The table below lists the maximum shift of a host atom and outward shift of the neighbours of 9 point defects in crystals that contain aluminium, calculated with PBE in VASP.

```
crystal     crystal structure                                                                          defect  max. shift of a host atom (Å)  mean outward shift of neighbours (Å)
Al3GaAsP3                Pmm2                                Al-on-P antisite (site 3 of 3), cell of 32 atoms                           0.19                                  0.16
Al3InAs4                P-4m2                     Al-on-As antisite (next to 2 Al and 2 In), cell of 32 atoms                           0.13                                  0.07
AlCuSe2                 I-42d                                                    Se vacancy, cell of 31 atoms                           0.65                                  0.09
GaAlSb2                    Cm  Ga-on-Al antisite, −1.5% biaxial strain in the (11-20) plane, cell of 32 atoms                           0.01                                  0.00
AlIn5As4P2                 Pm                      As-on-P antisite (next to 2 Al and 2 In), cell of 24 atoms                           0.07                                  0.06
Al5AgS8                 F-43m                      Ag-on-S antisite (next to 1 Ag and 3 Al), cell of 28 atoms                           0.72                                  0.22
Al5BN6                     R3                                       N vacancy (site 4 of 4), cell of 47 atoms                           0.11                                 -0.06
Al3CuPt                  P3m1                                             Cu-on-Pt antisite, cell of 30 atoms                           0.05                                 -0.02
Sc3AlN4                I4/mmm                                      Sc vacancy (site 2 of 2), cell of 31 atoms                           0.17                                  0.12
```

At 0.22 Å, the outward shift of the neighbours of the Ag-on-S antisite in Al5AgS8 is the largest in the table, while the N vacancy in Al5BN6 has the smallest, -0.06 Å. There is a tendency for the outward shift of the neighbours to be larger where the maximum shift of a host atom is larger. Compared with the Ga-on-Al antisite in GaAlSb2, the N vacancy in Al5BN6 has the larger maximum shift of a host atom (0.11 Å against 0.01 Å), but its outward shift of the neighbours, -0.06 Å, is smaller than the 0.00 Å of the Ga-on-Al antisite in GaAlSb2.